## Crystals of space group P2_13 that contain oxygen: lattice parameter a, maximum atomic spin moment and formation energy

Below are 10 crystals of space group P2_13 that contain oxygen. The columns give their lattice parameter a, maximum atomic spin moment and formation energy. These values come from PBE+U calculations in VASP 6.6.1. Mean atomic mass is taken from the formula. It is not part of the computed results.

<table>
<tr><th>crystal</th><th>a (Å)</th><th>max. spin moment of an atom (μB)</th><th>formation energy (eV/atom)</th><th>mean atomic mass (u)</th></tr>
<tr><td>KCrGeO4</td><td>8.087</td><td>2.85</td><td>−2.030</td><td>32.53</td></tr>
<tr><td>Rb3CrO3</td><td>8.900</td><td>2.84</td><td>−1.694</td><td>50.91</td></tr>
<tr><td>TlFeGeO4</td><td>8.159</td><td>4.24</td><td>−1.702</td><td>56.69</td></tr>
<tr><td>MnSiO4</td><td>7.526</td><td>3.36</td><td>−2.205</td><td>24.50</td></tr>
<tr><td>RbK2VO3</td><td>8.770</td><td>0.00</td><td>−1.874</td><td>37.51</td></tr>
<tr><td>Cs3CrO3</td><td>9.339</td><td>2.85</td><td>−1.700</td><td>71.25</td></tr>
<tr><td>CrTlSiO4</td><td>7.967</td><td>2.83</td><td>−2.256</td><td>49.78</td></tr>
<tr><td>Cs2RbCoO3</td><td>9.115</td><td>2.86</td><td>−1.498</td><td>65.46</td></tr>
<tr><td>CsMnBO3</td><td>7.375</td><td>4.62</td><td>−2.414</td><td>41.11</td></tr>
<tr><td>NaCrAlO4</td><td>7.660</td><td>1.95</td><td>−2.466</td><td>23.71</td></tr>
</table>

The lattice parameter a ranges from 7.375 Å to 9.339 Å. The low end is CsMnBO3. The high end is Cs3CrO3. The formation energy mostly grows with the lattice parameter a. A few crystals may break this pattern. RbK2VO3 and TlFeGeO4 go against this tendency. RbK2VO3 has the larger lattice parameter a, 8.770 Å against 8.159 Å. Yet its formation energy is lower, −1.874 eV/atom against −1.702 eV/atom. Consider the 3 crystals that contain rubidium. On average their lattice parameter a is 8.928 Å. The other crystals average 8.016 Å.